### Table of estimated Vickers hardness, elastic constant C13 and elastic constant C11 for crystals of space group P3m1 that contain nitrogen

The table lists estimated Vickers hardness, elastic constant C13 and elastic constant C11 for 19 crystals of space group P3m1 that contain nitrogen, calculated at the PET-OMAD-S level with UPET 0.3.1.

| crystal | estimated Vickers hardness (GPa) | C13 (GPa) | C11 (GPa) |
|---|---|---|---|
| AlB5N6 | 36 | 65 | 701.81 |
| B3P2N | 22 | 63 | 358.58 |
| AlB2PN2 | 18 | 88 | 346.73 |
| GaB2PN2 | 17 | 94 | 317.44 |
| Ga3AlN4 | 16 | 92 | 342.30 |
| AlGa2N3 | 16 | 87 | 354.23 |
| AlGaInN3 | 12 | 89 | 283.55 |
| InAlN2 | 11 | 94 | 252.60 |
| GaInN2 | 10 | 89 | 240.01 |
| GaIn2N3 | 9 | 85 | 230.92 |
| AlIn3N4 | 8 | 95 | 216.85 |
| Ga3P2N | 7 | 55 | 160.64 |
| Ga3AsPN | 6 | 50 | 142.44 |
| Al2InP2N | 6 | 54 | 159.63 |
| Al3AsPN | 5 | 58 | 127.63 |
| In6AsPN4 | 5 | 66 | 129.98 |
| In3AsPN | 4 | 48 | 108.75 |
| Ga2In4As3N3 | 4 | 52 | 109.27 |
| Ga5InAs5N | 3 | 38 | 89.93 |

Among these crystals, the highest estimated Vickers hardness belongs to AlB5N6 and the lowest estimated Vickers hardness to Ga5InAs5N. A higher estimated Vickers hardness generally goes with a higher elastic constant C11 across these crystals.

The tendency does not hold for GaB2PN2 and AlGa2N3. With a higher estimated Vickers hardness (17 GPa against 16 GPa), GaB2PN2 still has a lower elastic constant C11 (317.44 GPa against 354.23 GPa). In Al3AsPN 5 GPa, Ga3AsPN 6 GPa, In3AsPN 4 GPa, one element moves down its group, and the estimated Vickers hardness rises at some steps and falls at others. For the 4 crystals that contain boron, the mean estimated Vickers hardness comes to 23 GPa, while the other crystals give 8 GPa.